## Crystals of space group R3m and their isotopically pure lattice thermal conductivity at 300 K, estimated Vickers hardness and minimum optical phonon frequency

For 13 crystals of space group R3m, the table gives the isotopically pure lattice thermal conductivity at 300 K, estimated Vickers hardness and minimum optical phonon frequency. The calculations used PET-MAD-S 1.6 as implemented in UPET 0.3.1.

```
crystal     lattice thermal conductivity at 300 K, single isotopes (W/(m K))  estimated Vickers hardness (GPa)  min. optical phonon at Γ (cm⁻¹)
B5SbAsP3                                                               171.0                             19.42                             94.4
Al3GaInN5                                                               84.2                             15.33                             75.8
GaIn6P7                                                                 38.3                              4.77                             30.6
InSiP                                                                   34.8                              5.61                             49.6
Al2GaIn2P5                                                              31.6                              5.89                             44.1
Al4Sb3As                                                                31.3                              4.51                             43.6
Al7Sb6As                                                                29.9                              4.24                             29.8
In5As3P2                                                                25.3                              3.93                             32.2
Ga7Sb6As                                                                22.7                              4.65                             27.4
Ga5SbAsP3                                                               21.8                              6.38                             44.3
Ga5Sb3P2                                                                17.8                              5.26                             37.7
GaIn6As7                                                                15.1                              3.87                             24.4
GaIn6Sb7                                                                11.1                              3.28                             21.5
```

Crystals with a higher minimum optical phonon frequency mostly have a higher isotopically pure lattice thermal conductivity at 300 K as well. Compare Ga5SbAsP3 and GaIn6P7. The minimum optical phonon frequency is 44.3 cm⁻¹ for Ga5SbAsP3 and 30.6 cm⁻¹ for GaIn6P7. The isotopically pure lattice thermal conductivity at 300 K of Ga5SbAsP3, 21.8 W/(m K), is nevertheless lower than that of GaIn6P7, 38.3 W/(m K).